For this screening we calculated the band gap and effective electron mass of 6 crystals that contain sulfur using PBE as implemented in SIESTA 5.4.2, and the results are collected in the table. The geometries used here come from an earlier relaxation with r2SCAN. The mean atomic mass in the table is not a calculated result but follows directly from each formula.

<table>
<tr><th>crystal</th><th>structure</th><th>band gap (eV)</th><th>mean atomic mass (u)</th><th>electron mass (mₑ)</th></tr>
<tr><td>Pb2TeS</td><td>Pmm2</td><td>0.62</td><td>143.5</td><td>0.2</td></tr>
<tr><td>Ag3BiS3</td><td>R3c</td><td>0.86</td><td>89.8</td><td>0.4</td></tr>
<tr><td>MnCd3S4</td><td>Pmm2</td><td>1.22</td><td>65.1</td><td>0.2</td></tr>
<tr><td>Ag3PS3</td><td>R3c</td><td>1.25</td><td>64.4</td><td>0.5</td></tr>
<tr><td>Zr2As3S12N</td><td>Pm</td><td>0.75</td><td>44.8</td><td>0.7</td></tr>
<tr><td>NaHSO4</td><td>P2_1/c</td><td>5.91</td><td>17.2</td><td>0.5</td></tr>
</table>

Sorting the table by band gap shows that the mean atomic mass mostly goes the other way, so a larger band gap tends to go with a lower mean atomic mass. An exception to this trend shows up with MnCd3S4 and Zr2As3S12N. Although MnCd3S4 has the larger band gap of the two (1.22 eV against 0.75 eV), its mean atomic mass is higher, at 65.1 u against 44.8 u. The band gap spans from 0.62 eV for Pb2TeS up to 5.91 eV for NaHSO4.